Crystals of two elements: mean nearest-neighbour distance and density

For 6 crystals of two elements, I give the mean nearest-neighbour distance and density below. These are calculated values, obtained with PET-OMat-S as implemented in UPET 0.3.1. The column for mean atomic mass is derived from each formula, not computed.

```
crystal   structure  mean nearest-neighbour distance (Å)  density (g/cm³)  mean atomic mass (u)
W5Te8         P-3m1                                2.728           10.174                   149
Co7Pd3         P3m1                                2.510            9.807                    73
MgO2           R-3m                                1.695            3.014                    19
AgP3     Cu3Au type                                2.845            5.118                    50
RuOs          P-6m2                                2.673           17.184                   146
TiO2         P6_422                                1.823            2.184                    27
```

For mean nearest-neighbour distance, the range runs from 1.695 Å for MgO2 up to 2.845 Å for AgP3. As a rule, the mean nearest-neighbour distance is larger where the mean atomic mass is higher, with some exceptions. I note an exception in RuOs and AgP3. The mean atomic mass is 146 u for RuOs and 50 u for AgP3, and the mean nearest-neighbour distance is 2.673 Å and 2.845 Å, so the mean nearest-neighbour distance of RuOs is smaller.